## Calculated band gaps of crystals of space group Cc

Listed below are 16 crystals of space group Cc together with their band gaps, as calculated in VASP at the HSE06 level. The geometries used here come from an earlier relaxation with r2SCAN. Bear in mind that the mean atomic mass is a property of the formula alone and not an output of the calculations.

```
crystal       band gap (eV)  mean atomic mass (u)
Nb3AsP2                0.00                    69
Cu2HgPbSeS3            0.00                    89
GaIn3N4                1.08                    59
Cu2SiSe3               1.43                    65
Na4FeO3                1.90                    24
BeCd2Se3               2.26                    78
SnSeS                  2.52                    77
MgZnTeSe               2.71                    74
MgZn3O4                3.08                    36
Zr2N2O                 3.17                    45
MgZnSeS                3.40                    50
Ge2SiN4                4.24                    33
AlB2N3                 4.58                    15
GaAl3N4                4.93                    26
Sc4Ga2Ge3O15           5.54                    32
NaH3SO5                7.48                    14
```

The mean band gap is 4.23 eV among the 5 crystals that contain oxygen and 2.47 eV among those that do not. As a general trend, a crystal with a higher mean atomic mass tends to have a smaller band gap. The trend does not hold for MgZnSeS and Na4FeO3. Although the mean atomic mass of MgZnSeS is higher (50 u against 24 u), its band gap of 3.40 eV is larger than the 1.90 eV of Na4FeO3. Calculations of this kind do not show whether all of these crystals can actually be made, and some of them exist only on paper.